# Films with (110) faces, density of states near the Fermi level and surface energy

For 13 films with (110) faces, the table gives the density of states near the Fermi level and surface energy as calculated with r2SCAN in GPAW.

| crystal | crystal structure | film | DOS within 0.2 eV of the Fermi level (states/eV per atom) | surface energy (J/m²) |
|---|---|---|---|---|
| TiAlNi2(110) | Heusler | 4.1 Å | 1.013 | 1.993 |
| RuMoSi(110) | half-Heusler | 4.1 Å | 0.719 | 2.437 |
| NiRu(110) | P4/mmm | 10.9 Å | 1.403 | 2.770 |
| LiGa2Ir(110) | Heusler | 6.4 Å | 0.414 | 1.083 |
| TiVCN(110) | P4/mmm | 8.3 Å | 0.584 | 1.405 |
| SrSi2(110) | I4_1/amd | 14.0 Å | 0.322 | 0.715 |
| NbAlRu2(110) | P4/mmm | 8.7 Å | 0.496 | 2.380 |
| NbAlCo2(110) | P4/mmm | 7.8 Å | 1.044 | 2.574 |
| SrCaN(110) | P2/m | 12.6 Å | 0.338 | 0.609 |
| TiNbC2(110) | P4/mmm | 6.6 Å | 0.261 | 1.583 |
| TaNbRu2(110) | P4/mmm | 6.4 Å | 0.736 | 2.512 |
| SrPd2BiP(110) | I4mm | 6.6 Å | 0.370 | 0.676 |
| Li2CdGe(110) | Heusler | 6.7 Å | 0.394 | 0.679 |

The highest density of states near the Fermi level belongs to NiRu(110) (1.403 states/eV per atom), the lowest density of states near the Fermi level to TiNbC2(110) (0.261 states/eV per atom). The surface energy and the density of states near the Fermi level tend to rise together. Compare TiNbC2(110) with Li2CdGe(110): the surface energy is 1.583 J/m² and 0.679 J/m², so TiNbC2(110) has the higher surface energy. The density of states near the Fermi level of TiNbC2(110) (0.261 states/eV per atom) is nevertheless lower than that of Li2CdGe(110) (0.394 states/eV per atom). The same deviation also occurs for RuMoSi(110) and TiAlNi2(110). With 2.437 J/m², RuMoSi(110) has the higher surface energy of the two (TiAlNi2(110): 1.993 J/m²), yet its density of states near the Fermi level of 0.719 states/eV per atom is lower than the 1.013 states/eV per atom of TiAlNi2(110). Averaged over the 3 crystals that contain strontium, the density of states near the Fermi level is 0.343 states/eV per atom. Averaged over the others, it is 0.706 states/eV per atom.